Comparing band gap and effective electron mass across crystals that contain zirconium

For 9 crystals that contain zirconium, the band gap and effective electron mass were calculated with PBE+U. The calculations were done in SIESTA. The table shows the results. A relaxation with r2SCAN was done first. The calculations here use the resulting structures. The mean atomic mass is not a calculated result. It follows directly from the chemical formula.

| crystal | structure | band gap (eV) | mean atomic mass (u) | electron mass (mₑ) |
|---|---|---|---|---|
| ZrHfTiGeO8 | Pm | 3.7 | 43 | 1.592 |
| KScZr2O6 | Amm2 | 3.3 | 36 | 1.520 |
| SrZrAl2O6 | I-42m | 2.8 | 33 | 1.285 |
| ZrHf3O8 | Immm | 3.7 | 63 | 0.861 |
| Ba3ZrTi2O9 | Amm2 | 2.8 | 50 | 0.756 |
| Sr3ZrTi2O9 | Cmmm | 2.5 | 40 | 0.630 |
| SrZrAl2O6 | P4/mmm | 1.7 | 33 | 0.604 |
| BaZrO3 | cubic perovskite | 3.1 | 55 | 0.484 |
| ZrTiPb2O6 | Fm-3m | 2.5 | 65 | 0.270 |

- ZrHfTiGeO8 has an effective electron mass of 1.592 mₑ. This is the largest effective electron mass in the table. ZrTiPb2O6 has the smallest effective electron mass, at 0.270 mₑ.
- Most crystals with a larger effective electron mass also show a larger band gap. This does not have to hold for every pair.
- Comparing Sr3ZrTi2O9 and BaZrO3 shows an exception. The effective electron mass is larger for Sr3ZrTi2O9 (0.630 mₑ) than for BaZrO3 (0.484 mₑ). The band gap, however, is smaller for Sr3ZrTi2O9 (2.5 eV) than for BaZrO3 (3.1 eV).